Table of volume per atom and density for crystals that contain oxygen

We calculated the volume per atom and density of 10 crystals that contain oxygen with PBE, using the unnamed code. The results are listed below. The mean atomic mass was obtained from the formula and is not an output of the runs.

| crystal | structure | mean atomic mass (u) | volume per atom (Å³) | density (g/cm³) |
|---|---|---|---|---|
| PbO2 | Cmce | 80 | 13.28 | 10.0 |
| Bi2Te2O3 | Cmm2 | 103 | 21.51 | 8.0 |
| Fe2O3 | R-3c | 32 | 8.75 | 6.1 |
| GeSn2O3 | Pm | 60 | 18.13 | 5.5 |
| VO3 | I4/mmm | 25 | 7.95 | 5.2 |
| ZnO | Pm-3n | 41 | 15.08 | 4.5 |
| Si3O2 | P-3m1 | 23 | 15.83 | 2.4 |
| Mg3S2O | P4/mmm | 26 | 21.92 | 1.9 |
| Li3OF | Pm-3m | 11 | 9.98 | 1.9 |
| NaAl2O3 | P6/mmm | 21 | 20.27 | 1.7 |

There is a tendency for the density to be higher when the mean atomic mass is higher. The tendency does not hold for Mg3S2O and Si3O2. Although Mg3S2O has a higher mean atomic mass (26 u against 23 u), its density of 1.9 g/cm³ is lower than the 2.4 g/cm³ of Si3O2. Mg3S2O is less dense than Si3O2 even though its atoms are heavier. The reason is the room its atoms take up, with a volume per atom of 21.92 Å³ against 15.83 Å³.